## Calculated mean nearest-neighbour distance and band gap of crystals that contain bismuth

For 9 crystals that contain bismuth, the mean nearest-neighbour distance and band gap were calculated in SIESTA with revPBE+D3. The results are tabulated here. The mean atomic mass is not a calculated result. It follows from the formula.

| crystal | structure | mean nearest-neighbour distance (Å) | band gap (eV) | mean atomic mass (u) |
|---|---|---|---|---|
| Al5BiP4 | I-4 | 2.4089 | 1.27 | 46.78 |
| BiF3 | Fm-3m | 2.5157 | 3.78 | 66.49 |
| BiF3 | P6_3/mmc | 2.3867 | 5.02 | 66.49 |
| BiSb3S6 | R3m | 2.7603 | 0.29 | 76.66 |
| Bi2Sb2Se3S3 | R3m | 2.8248 | 0.31 | 99.46 |
| BiSb3Se6 | R3m | 2.8901 | 0.00 | 104.81 |
| BiSbTe2S | R3m | 2.9721 | 0.54 | 123.60 |
| Al2InBi3 | P3m1 | 2.7946 | 0.00 | 132.62 |
| BiI | C2/m | 3.1195 | 0.67 | 167.94 |

- A larger mean nearest-neighbour distance mostly goes with a higher mean atomic mass in this table.
- BiSb3Se6 runs against this: its mean nearest-neighbour distance is larger than that of Al2InBi3 (2.8901 Å against 2.7946 Å), yet its mean atomic mass is lower (104.81 u against 132.62 u).
- Range of the mean nearest-neighbour distance: from 2.3867 Å for BiF3 (P6_3/mmc) to 3.1195 Å for BiI.